Calculated values of gap between filled and empty levels, substitution energy and maximum atomic spin moment across nickel-doped crystals

For 9 nickel-doped crystals, the table reports the gap between filled and empty levels, substitution energy and maximum atomic spin moment. All entries come from HSE06 calculations that we run in the unnamed plane-wave code.

| crystal | crystal structure | defect | gap between filled and empty levels (eV) | substitution energy (eV) | max. spin moment of an atom (μB) |
|---|---|---|---|---|---|
| MgAl2O4 | Cmcm | Ni-doped, cell of 70 atoms | 2.7 | 5.2 | 0.893 |
| Li2O | Pnma | Ni-doped, cell of 48 atoms | 4.2 | 2.6 | 0.948 |
| Cu2ZnSnS4 | I-4 | Ni-doped, cell of 32 atoms | 0.0 | 1.1 | 1.297 |
| PbTe | rock salt | Ni-doped, cell of 32 atoms | 1.3 | 1.1 | 1.515 |
| SnS | Pnma | Ni-doped, cell of 32 atoms | 1.2 | 0.2 | 1.529 |
| PbSe | rock salt | Ni-doped, cell of 32 atoms | 0.8 | 0.8 | 1.569 |
| PbS | rock salt | Ni-doped, cell of 32 atoms | 1.0 | 0.5 | 1.570 |
| AlN | zinc blende | Ni-doped, cell of 54 atoms | 2.7 | 4.4 | 1.880 |
| GeO2 | P3_121 | Ni-doped, cell of 27 atoms | 1.6 | 5.1 | 2.197 |

The highest substitution energy belongs to Ni-doped MgAl2O4 (5.2 eV) and the lowest substitution energy to Ni-doped SnS (0.2 eV). A larger gap between filled and empty levels mostly goes with a higher substitution energy in this set.

Compared with Ni-doped Cu2ZnSnS4, Ni-doped SnS has a larger gap between filled and empty levels (1.2 eV against 0.0 eV), yet a lower substitution energy (0.2 eV against 1.1 eV), contrary to the trend. Averaged over the 3 crystals that contain oxygen, the substitution energy is 4.3 eV. The other crystals give a mean of 1.4 eV.

Defect energies refer to neutral defects, with atoms exchanged with the pure elements.